Calculated defect formation energy and maximum gap near the Fermi level of point defects in crystals that contain indium

Given: the defect formation energy and maximum gap near the Fermi level of 11 point defects in crystals that contain indium, as calculated with r2SCAN in VASP.

```json
[
  {"crystal": "YSc5In2N8", "crystal structure": "R3m", "defect": "Sc-on-In antisite (site 2 of 2), cell of 48 atoms", "defect formation energy (eV)": -4.48, "max. gap near the Fermi level (eV)": 0.99},
  {"crystal": "AlGaInN3", "crystal structure": "P3m1", "defect": "Al-on-Ga antisite, cell of 24 atoms", "defect formation energy (eV)": -1.90, "max. gap near the Fermi level (eV)": 1.29},
  {"crystal": "ZnAlInSe4", "crystal structure": "I-4", "defect": "Al-on-In antisite, cell of 35 atoms", "defect formation energy (eV)": -0.78, "max. gap near the Fermi level (eV)": 2.20},
  {"crystal": "Ga2In2AsP3", "crystal structure": "R3m", "defect": "P-on-As antisite, cell of 32 atoms", "defect formation energy (eV)": -0.15, "max. gap near the Fermi level (eV)": 0.73},
  {"crystal": "Al2GaInN4", "crystal structure": "I-4", "defect": "In-on-Ga antisite, cell of 40 atoms", "defect formation energy (eV)": 1.21, "max. gap near the Fermi level (eV)": 2.50},
  {"crystal": "GaIn2P3", "crystal structure": "Imm2", "defect": "Ga-on-P antisite (next to 2 Ga and 2 In), cell of 30 atoms", "defect formation energy (eV)": 2.50, "max. gap near the Fermi level (eV)": 0.92},
  {"crystal": "GaInSeS", "crystal structure": "–", "defect": "Ga vacancy, sheet, cell of 35 atoms", "defect formation energy (eV)": 2.72, "max. gap near the Fermi level (eV)": 1.63},
  {"crystal": "In6AsP5", "crystal structure": "C222", "defect": "P vacancy (site 3 of 3), cell of 23 atoms", "defect formation energy (eV)": 2.86, "max. gap near the Fermi level (eV)": 0.23},
  {"crystal": "Sc2GaIn2N5", "crystal structure": "Cm", "defect": "In-on-Sc antisite (site 1 of 2), cell of 30 atoms", "defect formation energy (eV)": 4.54, "max. gap near the Fermi level (eV)": 1.94},
  {"crystal": "Sc5InN6", "crystal structure": "P-3m1", "defect": "In-on-Sc antisite (site 3 of 3), cell of 36 atoms", "defect formation energy (eV)": 4.75, "max. gap near the Fermi level (eV)": 1.08},
  {"crystal": "ScGa2InO6", "crystal structure": "R3", "defect": "Ga vacancy (site 1 of 2), cell of 39 atoms", "defect formation energy (eV)": 9.37, "max. gap near the Fermi level (eV)": 2.78}
]
```

At 9.37 eV, the defect formation energy of the Ga vacancy in ScGa2InO6 is the highest. At -4.48 eV, that of the Sc-on-In antisite in YSc5In2N8 is the lowest. No clear link between maximum gap near the Fermi level and defect formation energy appears in these data. For the 3 crystals that contain aluminium, the mean defect formation energy is -0.49 eV. For the rest it is 2.76 eV. The defects are neutral, and their energies are for atoms exchanged with the pure elements.